Debye temperature, maximum zone-centre phonon frequency without LO shift and longitudinal speed of sound calculated for crystals of space group C2/m

Listed below are 8 crystals of space group C2/m together with their Debye temperature, maximum zone-centre phonon frequency without LO shift and longitudinal speed of sound. These quantities were computed at the SevenNet-l3i5 level, and SevenNet was used for all calculations.

```
crystal       elastic Debye temperature (K)  max. phonon at Γ, no LO shift (cm⁻¹)  longitudinal speed of sound (km/s)
HfTiNb2C4                               656                                 708.6                                 7.6
Ta2Nb3C5                                588                                 640.2                                 7.2
Co5Cu                                   420                                 263.0                                 5.5
Cd5SeS4                                 262                                 248.7                                 4.2
Mg2ZnCdSe4                              216                                 226.3                                 4.1
CoAu2Rh                                 221                                 212.6                                 4.0
Sc2Ge3Te3Se3                            241                                 183.3                                 3.8
Ge3Bi2Te3Se3                            186                                 138.7                                 3.2
```

- The sequence obtained by sorting on the longitudinal speed of sound is identical to that obtained by sorting on the maximum zone-centre phonon frequency without LO shift.
- The highest maximum zone-centre phonon frequency without LO shift in the table is found for HfTiNb2C4 (708.6 cm⁻¹), and the lowest for Ge3Bi2Te3Se3 (138.7 cm⁻¹).
- The 4 crystals that contain selenium have a mean maximum zone-centre phonon frequency without LO shift of 199.2 cm⁻¹, compared with 456.1 cm⁻¹ for the others.